For 8 crystals of space group I4/mmm that contain oxygen, I ran MACE-MPA-0 calculations in MACE and collected the density and elastic constant C44 in the table below.

```
crystal	density (g/cm³)	C44 (GPa)
Sc2CuO4	4.72	2.31
YAgPt2O4	10.00	19.16
Y4Sb2O	5.99	20.43
Ba3Bi2O6	7.00	24.39
Ca5S4O	2.63	32.89
Zr2Hf3O10	8.75	48.61
Ca3Ru2O7	4.77	54.63
Sr2TiO4	4.86	64.73
```

The density ranges from 2.63 g/cm³ for Ca5S4O up to 10.00 g/cm³ for YAgPt2O4. I could not find a consistent link between the density and the elastic constant C44 in these data. Compare Sc2CuO4 and Ca3Ru2O7: almost equal in density (4.72 g/cm³ vs. 4.77 g/cm³), yet the elastic constant C44 differs clearly (2.31 GPa vs. 54.63 GPa).